Calculated volume per atom and elastic constant C12 for 12 crystals of space group Pm-3m. Method PBEsol, program VASP. The mean atomic mass column comes from the formula, not from the calculations.

| crystal | volume per atom (Å³) | C12 (GPa) | mean atomic mass (u) |
|---|---|---|---|
| Mn3PdN | 11.5 | 98.20 | 57.0 |
| Sc3TlC | 18.3 | 42.42 | 70.3 |
| La3TlC | 27.5 | 33.80 | 126.6 |
| K3BrO | 27.7 | 8.18 | 42.6 |
| Ta3InC | 16.0 | 209.92 | 133.9 |
| Sr4Te3Se | 34.7 | 11.12 | 101.5 |
| Sc3GaPb | 25.0 | 7.84 | 82.4 |
| Y3TlC | 23.0 | 33.89 | 96.6 |
| Lu3InP | 25.5 | 11.05 | 134.1 |
| MgCo3C | 10.4 | 106.42 | 42.6 |
| MgNi3Si | 14.6 | 23.95 | 45.7 |
| Ca3PCl3 | 25.4 | 13.52 | 36.8 |

The highest elastic constant C12 belongs to Ta3InC (209.92 GPa) and the lowest to Sc3GaPb (7.84 GPa). In most rows a higher elastic constant C12 goes with a smaller volume per atom. Counterexample: elastic constant C12 of La3TlC is higher than that of Sc3GaPb (33.80 GPa, 7.84 GPa), yet the volume per atom of La3TlC is larger (27.5 Å³, 25.0 Å³). Mean elastic constant C12: 85.29 GPa for the 5 crystals that contain carbon, 24.84 GPa for the others.